## Crystals of two elements: density, Debye temperature, elastic constant C44 and volume per atom

This table covers 11 crystals of two elements. Their density, Debye temperature, elastic constant C44 and volume per atom were calculated with PBEsol using GPAW.

```json
[
  {"crystal": "SnBi", "structure": "rock salt", "density (g/cm³)": 8.915, "elastic Debye temperature (K)": 175.21, "C44 (GPa)": 12.1, "volume per atom (Å³)": 30.5},
  {"crystal": "Cd3Pd2", "structure": "P-3m1", "density (g/cm³)": 9.578, "elastic Debye temperature (K)": 200.05, "C44 (GPa)": 16.8, "volume per atom (Å³)": 19.1},
  {"crystal": "LaSb", "structure": "rock salt", "density (g/cm³)": 6.457, "elastic Debye temperature (K)": 226.27, "C44 (GPa)": 18.1, "volume per atom (Å³)": 33.5},
  {"crystal": "GeSb", "structure": "rock salt", "density (g/cm³)": 6.884, "elastic Debye temperature (K)": 268.37, "C44 (GPa)": 21.0, "volume per atom (Å³)": 23.4},
  {"crystal": "Au2Bi", "structure": "cubic Laves", "density (g/cm³)": 15.812, "elastic Debye temperature (K)": 163.21, "C44 (GPa)": 32.9, "volume per atom (Å³)": 21.1},
  {"crystal": "Y2Se3", "structure": "P-3m1", "density (g/cm³)": 5.360, "elastic Debye temperature (K)": 189.69, "C44 (GPa)": 38.6, "volume per atom (Å³)": 25.7},
  {"crystal": "PdSi", "structure": "CsCl type", "density (g/cm³)": 8.056, "elastic Debye temperature (K)": 271.37, "C44 (GPa)": 44.8, "volume per atom (Å³)": 13.9},
  {"crystal": "InNi", "structure": "CsCl type", "density (g/cm³)": 9.706, "elastic Debye temperature (K)": 293.93, "C44 (GPa)": 72.4, "volume per atom (Å³)": 14.8},
  {"crystal": "NiW3", "structure": "Cu3Au type", "density (g/cm³)": 17.594, "elastic Debye temperature (K)": 314.67, "C44 (GPa)": 164.0, "volume per atom (Å³)": 14.4},
  {"crystal": "PtMo3", "structure": "Cu3Au type", "density (g/cm³)": 13.278, "elastic Debye temperature (K)": 425.50, "C44 (GPa)": 191.1, "volume per atom (Å³)": 15.1},
  {"crystal": "NbIr3", "structure": "Cu3Au type", "density (g/cm³)": 19.058, "elastic Debye temperature (K)": 461.57, "C44 (GPa)": 271.0, "volume per atom (Å³)": 14.6}
]
```

NbIr3 shows the highest elastic constant C44 in the table (271.0 GPa), while SnBi shows the lowest (12.1 GPa). A higher elastic constant C44 goes, on the whole, with a higher Debye temperature. Compared with Cd3Pd2, Au2Bi has a higher elastic constant C44, 32.9 GPa against 16.8 GPa. Even so, its Debye temperature of 163.21 K is lower than that of Cd3Pd2, 200.05 K.